Crystals that contain magnesium compared by shear modulus and density

Here you will find 9 crystals that contain magnesium, each with its shear modulus and density as calculated in VASP 6.6.1 at the PBEsol level.

```
crystal       structure  shear modulus (GPa)  density (g/cm³)
MgCd               R-3m                 16.0             5.34
Cs3MgCl5         I4/mcm                  7.6             3.26
MgTe           wurtzite                 11.1             3.78
MgCd3Se2S2         P3m1                 15.8             4.67
Li2Mg2BiAs        P-4m2                 28.9             4.29
MgZnHg2Se4         Pmm2                 16.6             6.31
MgTiN2            I-42d                 59.0             3.36
Rb2LuYMg8Sb8       C2/m                 25.7             4.59
Li4Mg4As3P        P-43m                 38.8             2.78
```

In this table, the density and the shear modulus show no clear relation. The highest density belongs to MgZnHg2Se4, and the lowest to Li4Mg4As3P.

These results do not settle whether each crystal can be made in practice, and some of the crystals are purely hypothetical.